**Data set: crystals of space group I4/mmm and their formation energy and net spin moment per atom**

The table lists 10 crystals of space group I4/mmm together with their formation energy and net spin moment per atom. All values were calculated with PBE in VASP.

| crystal | formation energy (eV/atom) | net moment per atom (μB) |
|---|---|---|
| Dy2TeO2 | -2.82 | 1.978 |
| Ce2CoO4 | -2.56 | 0.414 |
| Ca2RuO4 | -2.10 | 0.039 |
| K3Mn2Cl7 | -1.56 | 0.833 |
| Ti4Ni4Si7 | -0.71 | 0.000 |
| NdNi2Ge2 | -0.64 | 0.724 |
| Ta4Co4Si7 | -0.63 | 0.000 |
| EuFe2As2 | -0.60 | 1.373 |
| Ba3Ni4Ge16 | -0.30 | 0.000 |
| Co3Ni2Pt2 | -0.03 | 1.020 |

Sorting by the formation energy does not put the net spin moment per atom in any clear order. The two quantities appear unrelated here.